Here we collect 13 point defects in crystals that contain tellurium together with their maximum atomic spin moment and change in volume per atom. Every value was calculated with rev-vdW-DF2, using VASP.

| crystal | crystal structure | defect | max. spin moment of an atom (μB) | change in volume (%) |
|---|---|---|---|---|
| Ge2Sb2Te5 | P-3m1 | 25% Ti | 0.85 | -3.22 |
| VWTe2S2 | P-6m2 | In-doped, cell of 24 atoms | 1.06 | 4.29 |
| NbWTe2Se2 | P3m1 | 16.7% V | 1.10 | -0.56 |
| VMoTe3Se | P3m1 | Br-doped, cell of 24 atoms | 0.60 | -2.24 |
| VCoTe4 | P-6m2 | Mo-doped, cell of 24 atoms | 0.55 | -0.50 |
| WMoTeSe3 | P3m1 | Fe-doped, cell of 36 atoms | 1.33 | -0.37 |
| Mo2Te3Se | P3m1 | Fe-doped, −2.25% biaxial strain in the (0001) plane, cell of 24 atoms | 1.81 | -0.18 |
| MoTe2 | R3m | 25% Fe | 1.94 | -1.10 |
| CrSiTe3 | R-3 | Ge-doped, cell of 30 atoms | 3.03 | 0.20 |
| CrTe2 | P-3m1 | Br-doped, cell of 27 atoms | 2.80 | 0.18 |
| Mo2TeSe3 | P3m1 | Fe-doped, cell of 24 atoms | 1.83 | -0.46 |
| ScGeBiTe4 | R3m | Ti-doped, cell of 28 atoms | 0.73 | -1.27 |
| TiMoTe2S2 | P-6m2 | Al-doped, cell of 24 atoms | 0.16 | 0.60 |

Of all the crystals in the table, Ge-doped CrSiTe3 has the largest maximum atomic spin moment, 3.03 μB, and Al-doped TiMoTe2S2 the smallest, 0.16 μB. We find no clear connection between the change in volume per atom and the maximum atomic spin moment of these crystals. The 3 crystals that contain vanadium have a mean maximum atomic spin moment of 0.74 μB, the others one of 1.56 μB.